**Results for crystals of space group I4/mcm: birefringence, mean nearest-neighbour distance, minimum optical phonon frequency and electronic permittivity**

Below are the birefringence, mean nearest-neighbour distance, minimum optical phonon frequency and electronic permittivity of 6 crystals of space group I4/mcm. They were calculated with Quantum ESPRESSO 7.5, using PBEsol.

| crystal | birefringence, extraordinary less ordinary index | mean nearest-neighbour distance (Å) | min. optical phonon at Γ (cm⁻¹) | electronic relative permittivity |
|---|---|---|---|---|
| KClF4 | 0.1110 | 1.969 | 60.29 | 2.290 |
| KIF4 | 0.0546 | 2.164 | 55.82 | 2.366 |
| LaAlO3 | 0.0343 | 2.024 | -29.88 | 4.760 |
| SrTiO3 | 0.0066 | 2.085 | -63.33 | 6.322 |
| CsHF2 | 0.0014 | 1.627 | 49.09 | 2.162 |
| KHF2 | -0.0238 | 1.544 | 102.99 | 1.940 |

As a tendency, the electronic permittivity was higher for crystals with a larger mean nearest-neighbour distance. Against this tendency, the electronic permittivity of KIF4 (2.366) was lower than that of LaAlO3 (4.760), even though its mean nearest-neighbour distance was larger (2.164 Å against 2.024 Å). KIF4 had the largest mean nearest-neighbour distance in the table (2.164 Å), and KHF2 had the smallest mean nearest-neighbour distance (1.544 Å). Imaginary phonon frequencies were listed in the table as negative numbers. Where such a value appeared, the structure was taken to be unstable in this form.